**The Poisson's ratio, transverse speed of sound and longitudinal speed of sound of crystals that contain oxygen**

Here are 14 crystals that contain oxygen with their Poisson's ratio, transverse speed of sound and longitudinal speed of sound. Every value comes from a BLYP calculation run in SIESTA.

```
crystal           structure  Poisson's ratio  transverse speed of sound (km/s)  longitudinal speed of sound (km/s)
TaAgO3     cubic perovskite            0.301                               3.2                                 6.1
TiSiO4                F-43m            0.389                               3.7                                 8.8
LaGa2BiO6                R3            0.276                               2.7                                 4.9
NaTaO3     cubic perovskite            0.255                               4.1                                 7.2
WO3                  P4/nmm            0.254                               3.5                                 6.1
Zn4S3O                P-43m            0.299                               2.9                                 5.5
KTaO3      cubic perovskite            0.224                               4.2                                 7.1
WO3               ReO3 type            0.274                               4.2                                 7.6
Zn2SO                 P-4m2            0.330                               2.7                                 5.3
HfWO4                P4/mmm            0.311                               3.1                                 6.0
ScGa2BiO6                R3            0.306                               2.7                                 5.0
Zn4SO3                P-43m            0.331                               2.6                                 5.3
WO3                  P6/mmm            0.238                               4.2                                 7.2
ZnO             zinc blende            0.335                               3.1                                 6.3
```

Among the 3 crystals that contain sulfur, the mean transverse speed of sound is 2.7 km/s. The remaining crystals average 3.5 km/s. Here transverse speed of sound and longitudinal speed of sound go hand in hand. Where the transverse speed of sound is higher, the longitudinal speed of sound is usually higher too. KTaO3 and TiSiO4 go against this trend. KTaO3 has the higher transverse speed of sound (4.2 km/s against 3.7 km/s), yet its longitudinal speed of sound is lower, at 7.1 km/s against 8.8 km/s. Likewise, LaGa2BiO6 has a higher transverse speed of sound than Zn4SO3 (2.7 km/s and 2.6 km/s respectively), yet its longitudinal speed of sound is lower: 4.9 km/s, compared with 5.3 km/s for Zn4SO3.